# Crystals that contain germanium: effective electron mass and Poisson's ratio

Below are the effective electron mass and Poisson's ratio of 9 crystals that contain germanium. All values come from PBEsol calculations run in Quantum ESPRESSO 7.5.

| crystal | electron mass (mₑ) | Poisson's ratio |
|---|---|---|
| GeC (zinc blende) | 0.3 | 0.18 |
| HfGeO4 (Cmmm) | 0.3 | 0.28 |
| SiGe2SnO8 (Cmmm) | 0.3 | 0.26 |
| V4Co4Si3Ge (P-43m) | 0.4 | 0.28 |
| LiGeBSe4 (I-4) | 0.7 | 0.29 |
| GeC (R-3m) | 0.3 | 0.18 |
| ZrHfSiGeO8 (I-4) | 1.5 | 0.32 |
| Y2HfGeO7 (Cm) | 0.5 | 0.34 |
| TlAgGeF6 (F-43m) | 0.9 | 0.42 |

Where the Poisson's ratio is higher, the effective electron mass is usually larger too. Against this trend, Y2HfGeO7 has a higher Poisson's ratio than LiGeBSe4 (0.34 and 0.29), but its effective electron mass of 0.5 mₑ is smaller than the 0.7 mₑ of LiGeBSe4.